Below you'll find densities of states near the Fermi level for 10 crystals of space group P-6m2. These are calculated values. I used VASP with LAK. The structures were relaxed first, with PBE. These calculations used them as they were. I didn't calculate the mean atomic mass. It's taken from the formula of each crystal.

\begin{tabular}{lrr}
\hline
crystal & DOS within 0.2 eV of the Fermi level (states/eV per atom) & mean atomic mass (u) \\
\hline
Ni3GeS4O & 0.6 & 43.66 \\
La2MoN2O2 & 0.1 & 61.97 \\
Ag6SeC & 0.2 & 92.28 \\
Ta2NbN3 & 0.0 & 82.80 \\
Be3TlBi2P & 0.3 & 97.19 \\
Zr4AlGeC2 & 0.4 & 61.07 \\
OsBC & 0.6 & 71.02 \\
Ta4AlGeC2 & 0.4 & 105.93 \\
Pd2TeSe & 0.5 & 104.85 \\
Co2PdRuGe2 & 1.0 & 78.44 \\
\hline
\end{tabular}

I see no clear link between density of states near the Fermi level and mean atomic mass in this table. Co2PdRuGe2 has the highest density of states near the Fermi level, at 1.0 states/eV per atom. Ta2NbN3 has the lowest, at 0.0 states/eV per atom. These calculations do not show whether all of these crystals can be made. Some exist only on paper.